The table lists the Debye temperature and minimum optical phonon frequency of 17 crystals that contain tungsten. All values were calculated with SevenNet-0 in SevenNet.

| crystal | elastic Debye temperature (K) | min. optical phonon at Γ (cm⁻¹) |
|---|---|---|
| TaWMoSi6 (Cm) | 386 | 82 |
| TiWSi2Ge2 (F222) | 359 | 81 |
| ZrWSi2 (Pmc2_1) | 316 | 87 |
| WTeO6 (P4/mmm) | 600 | -108 |
| MgCdW2O8 (P2) | 364 | 83 |
| Cr5W2 (C2/m) | 212 | 51 |
| AlCo2W (P4/mmm) | 316 | 109 |
| W2MoSi5Ge (Cm) | 359 | 70 |
| TaW2Mo (Heusler) | 189 | 67 |
| TaNbW2 (Heusler) | 182 | 25 |
| InCuW2O8 (P2) | 305 | 63 |
| TiTaCo9W (P4mm) | 348 | 76 |
| TaWMoN3 (R3) | 408 | 96 |
| HfTi2WC4 (C2/m) | 504 | 84 |
| NbW3 (P4/mmm) | 229 | 68 |
| WMoO6 (P4/mmm) | 614 | -230 |
| WSiC2 (Cm) | 370 | 74 |

In this set, the minimum optical phonon frequency does not follow the Debye temperature in any clear way. WMoO6 has the highest Debye temperature, at 614 K, and TaNbW2 the lowest, at 182 K.

In the table, imaginary phonon frequencies are given with a negative sign. Any structure with such a frequency is unstable in this form.